The numbers in this table are calculated, not measured: surface energy and mean nearest-neighbour distance for 16 films with (110) faces, from CHGNet 0.3.0 runs in the chgnet package.

```
crystal,crystal structure,film,surface energy (J/m²),mean nearest-neighbour distance (Å)
InP(110),zinc blende,6.2 Å,0.224,2.519
LaSO(110),Cmce,8.0 Å,0.529,2.206
MnRhP4(110),P2/m,7.3 Å,0.559,2.236
AlP(110),zinc blende,3.9 Å,0.568,2.352
MnGa(110),P4/mmm,15.3 Å,0.753,2.632
ZnBeO2(110),I-42d,7.5 Å,0.811,1.692
TiTaAl8(110),P2/m,5.1 Å,0.929,2.667
Ti(110),fcc,10.0 Å,0.988,2.723
ZrNiSn(110),half-Heusler,8.6 Å,1.022,2.587
TiCo(110),CsCl type,10.5 Å,1.189,2.478
NbAlRu2(110),P4/mmm,6.5 Å,1.284,2.598
AlFe(110),CsCl type,6.2 Å,1.319,2.486
ScN(110),rock salt,6.4 Å,1.461,2.096
SiO2(110),I-4,12.5 Å,1.577,1.606
Co(110),fcc,10.0 Å,1.700,2.396
Ta(110),bcc,9.4 Å,1.927,2.797
```

The mean nearest-neighbour distance of Ta(110) is largest in the table at 2.797 Å, while that of SiO2(110) is smallest at 1.606 Å. Surface energy and mean nearest-neighbour distance look unrelated in this set, at least as far as we can tell from the table.